Crystals of space group P4/mmm: band gaps

We calculated the band gaps of 9 crystals of space group P4/mmm. The method was HSE06. The program was the unnamed code. The results are collected in the table below. All structures had been relaxed in advance. That relaxation used PBE, a different method. One column is different from the others. The mean atomic mass comes from the formula, not from the calculations.

<table>
<tr><th>crystal</th><th>band gap (eV)</th><th>mean atomic mass (u)</th></tr>
<tr><td>Fe7CoN2</td><td>0.000</td><td>47.79</td></tr>
<tr><td>BaCaZr2O6</td><td>4.734</td><td>45.59</td></tr>
<tr><td>WSO6</td><td>0.000</td><td>38.99</td></tr>
<tr><td>Mg2ZrHfO6</td><td>1.966</td><td>41.43</td></tr>
<tr><td>BaCaTi2O6</td><td>3.239</td><td>36.91</td></tr>
<tr><td>La2YAlO6</td><td>3.301</td><td>48.97</td></tr>
<tr><td>BaSrNb2O6</td><td>0.000</td><td>50.68</td></tr>
<tr><td>BaCaHf2O6</td><td>5.197</td><td>63.04</td></tr>
<tr><td>Sr2HfPbO6</td><td>1.703</td><td>65.69</td></tr>
</table>

Here one element moves down its group: BaCaTi2O6 3.239 eV, BaCaZr2O6 4.734 eV, BaCaHf2O6 5.197 eV. The band gap becomes larger with every step. Does the band gap depend on the mean atomic mass here? The table gives no clear sign of it. Take the 3 crystals that contain calcium. Their band gap averages 4.390 eV. The other crystals average 1.162 eV.